Maximum zone-centre phonon frequency without LO shift, formation energy and bulk modulus of selected crystals of space group P3m1 that contain antimony

The maximum zone-centre phonon frequency without LO shift, formation energy and bulk modulus of 11 crystals of space group P3m1 that contain antimony were calculated with PBEsol, using the unnamed code, and are collected in the table.

| crystal | max. phonon at Γ, no LO shift (cm⁻¹) | formation energy (eV/atom) | bulk modulus (GPa) |
|---|---|---|---|
| GaIn2Sb3 | 204 | -0.0730 | 45 |
| GaB2SbP2 | 718 | 0.0369 | 108 |
| AlInSbN | 658 | 0.0079 | 71 |
| Ga2BSbAs2 | 603 | -0.0462 | 78 |
| AlB2SbP2 | 706 | 0.0072 | 107 |
| AlB5Sb6 | 599 | 0.3764 | 87 |
| Al2SbP | 411 | -0.2696 | 66 |
| Al2SbAs | 368 | -0.2408 | 61 |
| InB2SbP2 | 696 | 0.2295 | 90 |
| AlIn2Sb2N | 667 | 0.0836 | 55 |
| Ga3SbAs2 | 256 | -0.2186 | 61 |

On the whole, the bulk modulus is higher where the maximum zone-centre phonon frequency without LO shift is higher. AlIn2Sb2N and AlB5Sb6 go against this: AlIn2Sb2N has the higher maximum zone-centre phonon frequency without LO shift (667 cm⁻¹ against 599 cm⁻¹), yet its bulk modulus is lower (55 GPa against 87 GPa). GaB2SbP2 has the highest maximum zone-centre phonon frequency without LO shift in the table (718 cm⁻¹) and GaIn2Sb3 the lowest (204 cm⁻¹).